# Crystals that contain gallium: calculated elastic constant C44, elastic constant C11 and volume per atom

The elastic constant C44, elastic constant C11 and volume per atom shown in the table for 11 crystals that contain gallium are not measured but computed, using CHGNet 0.3.0 as implemented in the chgnet package.

```
crystal	C44 (GPa)	C11 (GPa)	volume per atom (Å³)
GaFe3 (Cu3Au type)	37.1	87	11.994
Ga2O3 (R-3c)	40.9	311	10.031
LiGa (Fd-3m)	5.1	18	15.448
Ga2Au (antifluorite)	4.6	75	19.957
Ga4As3P (P-43m)	10.6	61	22.887
GaInN2 (P3m1)	35.0	183	13.813
ScGa (CsCl type)	9.5	69	18.774
Ga2O3 (R-3)	45.9	284	10.602
MnGaNi2 (Heusler)	45.6	123	12.124
CsGaTc2O6 (P4/mmm)	40.3	247	13.601
Ga2BAs3 (P3m1)	15.8	93	19.909
```

On the whole, the elastic constant C44 and the volume per atom move in opposite directions: where the elastic constant C44 is higher, the volume per atom is mostly smaller, with some exceptions. A counterexample is provided by Ga4As3P, whose elastic constant C44 of 10.6 GPa is higher than the 5.1 GPa of LiGa, while its volume per atom (22.887 Å³) is nevertheless larger than the 15.448 Å³ of LiGa. Grouping the table in two, the 3 crystals that contain oxygen reach a mean volume per atom of 11.411 Å³, and the other crystals one of 16.863 Å³.